For 13 crystals that contain sulfur, minimum direct gaps were calculated with LDA, using GPAW. The results are collected below. The crystal structures had been relaxed with r2SCAN before these calculations. Unlike the other values, the mean atomic mass comes directly from the formula.

| crystal | structure | mean atomic mass (u) | minimum direct gap (eV) |
|---|---|---|---|
| Pb3Se2S | Immm | 135 | 0.227 |
| Ag3AsS4 | I-42m | 66 | 0.285 |
| CdS | P6_3mc | 72 | 0.809 |
| ZnCd3S4 | Pm | 66 | 0.978 |
| Cd5PbSe3S3 | Cm | 92 | 1.001 |
| ZnCd2S3 | I-4m2 | 64 | 1.010 |
| ScAg2BiS4 | P2/m | 75 | 1.256 |
| Zn5PbSe3S3 | Cm | 72 | 1.349 |
| Mg2TeS | Cm | 52 | 1.383 |
| MgCdSeS | Pmm2 | 62 | 1.397 |
| NbCu3Se2S2 | Cmm2 | 63 | 1.878 |
| Li2GeS3 | Cmc2_1 | 30 | 2.549 |
| SrSO3 | P2_1/m | 34 | 4.371 |

No crystal in the table exceeds the minimum direct gap of SrSO3, 4.371 eV, and none falls below that of Pb3Se2S, 0.227 eV. Crystals with larger minimum direct gaps mostly have lower mean atomic masses. Compare ScAg2BiS4 and Ag3AsS4. With 1.256 eV, the minimum direct gap of ScAg2BiS4 is larger than the 0.285 eV of Ag3AsS4, yet its mean atomic mass, 75 u, is higher than 66 u.